# Distance to the site's neighbours, density of states near the Fermi level and change in volume per atom of point defects in crystals that contain indium

All values in the following table come from PBEsol calculations in VASP 6.6.1 and give the distance to the site's neighbours, density of states near the Fermi level and change in volume per atom of 10 point defects in crystals that contain indium.

| crystal | crystal structure | defect | mean distance to neighbours (Å) | DOS within 0.4 eV of the Fermi level (states/eV per atom) | change in volume (%) |
|---|---|---|---|---|---|
| In2Pt | antifluorite | Sn-doped, cell of 24 atoms | 2.7291 | 0.42 | 0.09 |
| Mg10InAs | Amm2 | 10% Cd | 3.1045 | 0.40 | -0.96 |
| GaInBi2 | P-4m2 | 25% Zn | 3.3751 | 0.38 | -0.76 |
| InBi | P4/nmm | 6.25% Ge | 3.4217 | 0.36 | -0.32 |
| InAg3 | Cmmm | Zn-doped, +0.5% biaxial strain in the (110) plane, cell of 32 atoms | 2.9094 | 0.29 | -0.16 |
| InAu3 | Pmmn | 12.5% Sn | 2.9574 | 0.29 | 0.35 |
| InN | rock salt | 12.5% V | 2.2225 | 0.24 | -3.05 |
| InBSb2 | P-4m2 | 25% Zn | 2.6184 | 0.22 | -3.73 |
| InBP2 | R3m | Pb-doped, cell of 28 atoms | 2.5949 | 0.21 | -0.02 |
| ScZr2InN4 | R3m | Cd-doped, cell of 32 atoms | 2.3938 | 0.19 | 0.37 |

Crystals with a higher density of states near the Fermi level mostly have a larger distance to the site's neighbours as well, although the trend is not strict. The tendency does not hold for Sn-doped In2Pt and InBi with 6.25% Ge. Although the density of states near the Fermi level of Sn-doped In2Pt is higher (0.42 states/eV per atom against 0.36 states/eV per atom), its distance to the site's neighbours is smaller than that of InBi with 6.25% Ge (2.7291 Å against 3.4217 Å).